The table below contains 9 crystals of space group P3m1. For each of them it gives the longitudinal speed of sound and bulk modulus, which were calculated with MACE-MPA-0 using MACE.

| crystal | longitudinal speed of sound (km/s) | bulk modulus (GPa) |
|---|---|---|
| InNi2AgSb | 4.1 | 90.6 |
| AlCuAg | 4.4 | 93.8 |
| YNbN2 | 7.6 | 229.5 |
| InBSb2 | 3.5 | 46.4 |
| Al4Ni3Cu3Ag2 | 4.7 | 118.4 |
| MgCuO2 | 6.2 | 124.1 |
| Al2Ga6SbAs7 | 4.7 | 66.1 |
| Zr3Ta3Al2C4 | 6.2 | 192.2 |
| CoNi2Cu | 5.6 | 177.8 |

Of all crystals in the table, YNbN2 has the highest bulk modulus (229.5 GPa) and InBSb2 the lowest (46.4 GPa). Crystals with a higher bulk modulus mostly have a higher longitudinal speed of sound as well, though not in every case. AlCuAg and Al2Ga6SbAs7 go against this tendency. The bulk modulus of AlCuAg (93.8 GPa) is higher than that of Al2Ga6SbAs7 (66.1 GPa), yet its longitudinal speed of sound (4.4 km/s) is lower than the longitudinal speed of sound of Al2Ga6SbAs7 (4.7 km/s). If the table is split into the 3 crystals that contain antimony and the rest, the mean bulk modulus is 67.7 GPa for the first group and 156.0 GPa for the second.